### Calculated values of maximum atomic spin moment, mean nearest-neighbour distance and degree of spin polarisation near the Fermi level: crystals of three elements

Listed here are 12 crystals of three elements together with their maximum atomic spin moment, mean nearest-neighbour distance and degree of spin polarisation near the Fermi level, as calculated in VASP at the PBE level. Mean atomic masses are taken from the chemical formula rather than from the calculations.

```
crystal            max. spin moment of an atom (μB)  mean nearest-neighbour distance (Å)  mean atomic mass (u)  degree of spin polarisation (%)
MnNi2Mo (P4/mmm)                               3.24                                2.574                    67                               19
Mn2NiSi (F-43m)                                2.76                                2.452                    49                               48
Mn2FeIr (Heusler)                              2.74                                2.545                    89                               82
FeCo4Ni3 (P-4m2)                               2.68                                2.480                    58                               70
ZnGaFe6 (P2/m)                                 2.43                                2.479                    59                               15
Fe2PI (P-6m2)                                  1.84                                2.415                    67                               44
CrFeB2 (I4_1md)                                1.56                                1.973                    32                               17
Mn3CoB2 (Fmm2)                                 1.32                                2.130                    41                               50
ZrVN2 (Pmmn)                                   1.08                                2.140                    43                               40
TaRuO4 (Cmmm)                                  0.77                                2.011                    58                               50
CoNiGe (P3m1)                                  0.56                                2.389                    63                               16
MgCu4O5 (R-3m)                                 0.40                                2.118                    36                               29
```

Crystals with a larger maximum atomic spin moment generally have a larger mean nearest-neighbour distance as well, though not without exception. Compare CrFeB2 and CoNiGe: the maximum atomic spin moment is larger for CrFeB2 (1.56 μB as opposed to 0.56 μB), yet the mean nearest-neighbour distance of CrFeB2 is smaller, at 1.973 Å against 2.389 Å. Among the 4 crystals that contain manganese, the maximum atomic spin moment averages 2.52 μB. Among the remaining crystals it averages 1.42 μB.